Transverse speed of sound and elastic constant C12 of crystals of space group P-43m

Calculations with PET-OMat-S in UPET give the transverse speed of sound and elastic constant C12 of the 13 crystals of space group P-43m shown in the table.

| crystal | transverse speed of sound (km/s) | C12 (GPa) |
|---|---|---|
| GeC7 | 8.0 | 144 |
| AlIn3N4 | 3.4 | 106 |
| Zn4SeS3 | 2.7 | 52 |
| ZnBe3Se4 | 3.1 | 47 |
| Zn4TeSe3 | 2.2 | 41 |
| Mg3ZnSe4 | 2.3 | 39 |
| ZnCd3Se4 | 1.8 | 39 |
| SiGe4Sn3 | 2.5 | 36 |
| Ga4Sb3As | 2.4 | 33 |
| MgCd3Te4 | 1.6 | 30 |
| In4Sb3As | 1.9 | 29 |
| Sr4GeBr4 | 1.1 | 19 |
| Li3NbS4 | 1.9 | 2 |

A higher transverse speed of sound tends to go with a higher elastic constant C12. The tendency does not hold for SiGe4Sn3 and Zn4TeSe3: the transverse speed of sound of SiGe4Sn3 is higher (2.5 km/s against 2.2 km/s), while its elastic constant C12 is lower (36 GPa against 41 GPa). The highest elastic constant C12, 144 GPa, belongs to GeC7, the lowest, 2 GPa, to Li3NbS4.